**Films that contain copper and their calculated minimum direct gap and ionisation energy**

For 8 films that contain copper, the following table gives the minimum direct gap and ionisation energy as calculated with r2SCAN in GPAW.

```
crystal,crystal structure,film,minimum direct gap (eV),ionisation energy (eV)
TlCuSe2(110),I-42d,6.2 Å,0.3,5.1
CuRhO2(11-20),R-3m,6.1 Å,0.5,4.6
InCuSe2(110),I-42d,8.1 Å,0.9,5.2
CuAgS(010),Cmcm,10.1 Å,1.1,4.9
CuAsS(010),Pnma,5.6 Å,1.1,5.0
CuAgCl2(001),–,"11 Å, Cu at the surface",1.3,5.4
CuBr(110),zinc blende,8.1 Å,1.7,5.3
GaCuSe2(110),I-42d,4.0 Å,2.3,5.8
```

The minimum direct gap ranges from 0.3 eV for TlCuSe2(110) to 2.3 eV for GaCuSe2(110). The ionisation energy and the minimum direct gap largely go together: a higher ionisation energy usually comes with a larger minimum direct gap. TlCuSe2(110) and CuAgS(010) go against this tendency: TlCuSe2(110) has the higher ionisation energy (5.1 eV against 4.9 eV), yet its minimum direct gap is smaller (0.3 eV against 1.1 eV).